## Gap between filled and empty levels and maximum atomic spin moment in point defects in crystals that contain sulfur, calculated values

The table lists gap between filled and empty levels and maximum atomic spin moment for 9 point defects in crystals that contain sulfur. All values were calculated with PBE in GPAW 26.7.0. Structures were relaxed with PBEsol before these calculations.

| crystal | crystal structure | defect | gap between filled and empty levels (eV) | max. spin moment of an atom (μB) |
|---|---|---|---|---|
| ScInCS | P3m1 | In vacancy, cell of 35 atoms | 0.000 | 0.1 |
| BaB2S4 | Cc | B-on-S antisite (site 1 of 4), cell of 28 atoms | 0.445 | 0.1 |
| ZnHgSeSO8 | Pm | F-doped, cell of 24 atoms | 0.000 | 0.1 |
| LiAlS2 | R3m | Sn-doped, cell of 28 atoms | 0.090 | 0.2 |
| Na2PS3 | C2/m | P interstitial, cell of 37 atoms | 0.468 | 0.2 |
| Li2VCuS4 | P-42m | Mo-doped, cell of 32 atoms | 0.079 | 0.5 |
| Sc2SO2 | P6_3/mmc | 25% Ti | 0.000 | 0.7 |
| LiHS | Pmc2_1 | 12.5% Mn | 0.441 | 3.5 |
| MnS | R-3m | B interstitial, cell of 29 atoms | 0.076 | 3.9 |

There is no clear link between maximum atomic spin moment and gap between filled and empty levels here.